Calculated shear modulus, Poisson's ratio and bulk modulus for crystals of three elements

This section reports calculated shear modulus, Poisson's ratio and bulk modulus for 11 crystals of three elements. All values come from vdW-DF3-opt2 calculations carried out in Quantum ESPRESSO 7.5.

| crystal | shear modulus (GPa) | Poisson's ratio | bulk modulus (GPa) |
|---|---|---|---|
| GaInSe3 (P6_3/mmc) | 15.1 | 0.3796 | 57.7 |
| HgCdSe2 (P-4m2) | 12.8 | 0.3766 | 47.6 |
| ZnCuO2 (P4/mmm) | 54.2 | 0.3682 | 187.8 |
| GaAgSe2 (P-4m2) | 16.0 | 0.3679 | 55.2 |
| GaAgTe2 (P-4m2) | 13.9 | 0.3600 | 45.1 |
| GaInS3 (P6_3/mmc) | 25.4 | 0.3477 | 75.0 |
| PtIrSi (half-Heusler) | 89.7 | 0.3369 | 245.1 |
| TiPtGe (half-Heusler) | 59.9 | 0.3335 | 159.8 |
| InNi2Cu (P4/mmm) | 66.7 | 0.3132 | 156.3 |
| Zn2BeS3 (Imm2) | 42.1 | 0.2795 | 81.4 |
| Zr2CN (P4/mmm) | 178.7 | 0.2078 | 246.2 |

As a rule, though not without exceptions, the crystals with a higher shear modulus are also those with a higher bulk modulus. An exception is InNi2Cu compared with ZnCuO2: although the shear modulus of InNi2Cu is higher (66.7 GPa against 54.2 GPa), its bulk modulus is lower (156.3 GPa against 187.8 GPa). The bulk modulus ranges from 45.1 GPa for GaAgTe2 up to 246.2 GPa for Zr2CN.